This table holds the maximum shift of a host atom, outward shift of the neighbours and defect formation energy for 12 point defects in crystals that contain nickel. None of it is measured: the numbers were computed with PBE, using VASP.

```
crystal,crystal structure,defect,max. shift of a host atom (Å),mean outward shift of neighbours (Å),defect formation energy (eV)
Be4NiSi,F-43m,"Ni vacancy, cell of 23 atoms",0.03,0.00,2.3
Al3NiRu,I4mm,"Ru-on-Ni antisite, cell of 25 atoms",0.06,0.00,-0.2
KNiF3,cubic perovskite,"K vacancy, cell of 39 atoms",0.06,0.06,4.5
AlNiCuAg,F-43m,"Ag-on-Cu antisite, cell of 32 atoms",0.08,0.08,0.4
NiSi2,fluorite,"Ni-on-Si antisite, cell of 24 atoms",0.12,0.10,-0.8
ScNi2Si2,I4/mmm,"Si-on-Ni antisite, cell of 25 atoms",0.12,0.12,1.2
Zr2Ni,I4/mcm,"Zr-on-Ni antisite, cell of 24 atoms",0.13,0.12,2.7
NiRuSi2,Pmn2_1,"Ru vacancy, cell of 31 atoms",0.17,-0.11,2.7
Ni2RuMo3Si3,P3m1,"Ru-on-Ni antisite (next to 5 Mo and 3 Si), cell of 36 atoms",0.18,0.08,0.3
TiNiSi4,R-3m,"Ti-on-Si antisite (10-fold site), cell of 24 atoms",0.20,0.02,-0.2
NiAsSe,P2_13,"Se-on-Ni antisite, cell of 24 atoms",0.24,0.22,2.0
NiAs2,Pa-3,"Ni-on-As antisite, cell of 24 atoms",0.69,-0.11,2.2
```

Knowing the defect formation energy of a crystal here does not tell you much about its maximum shift of a host atom. Of all the entries, the Ni-on-As antisite in NiAs2 has the largest maximum shift of a host atom, at 0.69 Å, and the Ni vacancy in Be4NiSi has the smallest, at 0.03 Å. All defects here are neutral. Their energies refer to atoms exchanged with the pure elements.